**Table of elastic constant C12 and Debye temperature for crystals that contain gallium**

This table holds elastic constant C12 and Debye temperature for 13 crystals that contain gallium. The values come from PET-OMAD-S calculations run in UPET.

```json
[
  {"crystal": "GaB2P3", "structure": "I-4m2", "C12 (GPa)": 50, "elastic Debye temperature (K)": 636.98},
  {"crystal": "AlGa4P5", "structure": "I-4", "C12 (GPa)": 49, "elastic Debye temperature (K)": 416.12},
  {"crystal": "GaB2SbAs2", "structure": "P3m1", "C12 (GPa)": 52, "elastic Debye temperature (K)": 400.48},
  {"crystal": "Al3Ga2BAs6", "structure": "P3m1", "C12 (GPa)": 53, "elastic Debye temperature (K)": 353.58},
  {"crystal": "Ti2GaCu", "structure": "P4/mmm", "C12 (GPa)": 100, "elastic Debye temperature (K)": 351.19},
  {"crystal": "Ga3In2As2P3", "structure": "R3m", "C12 (GPa)": 43, "elastic Debye temperature (K)": 305.41},
  {"crystal": "GaInAsP", "structure": "P-4m2", "C12 (GPa)": 27, "elastic Debye temperature (K)": 293.15},
  {"crystal": "AlGa2InAs4", "structure": "I-42m", "C12 (GPa)": 47, "elastic Debye temperature (K)": 289.81},
  {"crystal": "SrGaSnH", "structure": "P3m1", "C12 (GPa)": 29, "elastic Debye temperature (K)": 268.99},
  {"crystal": "Ga6InSb7", "structure": "R3m", "C12 (GPa)": 30, "elastic Debye temperature (K)": 223.87},
  {"crystal": "GaAlSb2", "structure": "R-3m", "C12 (GPa)": 39, "elastic Debye temperature (K)": 207.31},
  {"crystal": "Ga3In4BSb8", "structure": "P3m1", "C12 (GPa)": 35, "elastic Debye temperature (K)": 206.52},
  {"crystal": "Cs2GaTlCl6", "structure": "P4/mmm", "C12 (GPa)": 15, "elastic Debye temperature (K)": 172.72}
]
```

There is a tendency for the Debye temperature to be higher in crystals whose elastic constant C12 is higher. The tendency does not hold for GaAlSb2 and GaInAsP. The elastic constant C12 of GaAlSb2 is higher, at 39 GPa against 27 GPa, but its Debye temperature is lower: 207.31 K against 293.15 K. No crystal here exceeds the elastic constant C12 of Ti2GaCu, which is 100 GPa, and none falls below that of Cs2GaTlCl6, which is 15 GPa.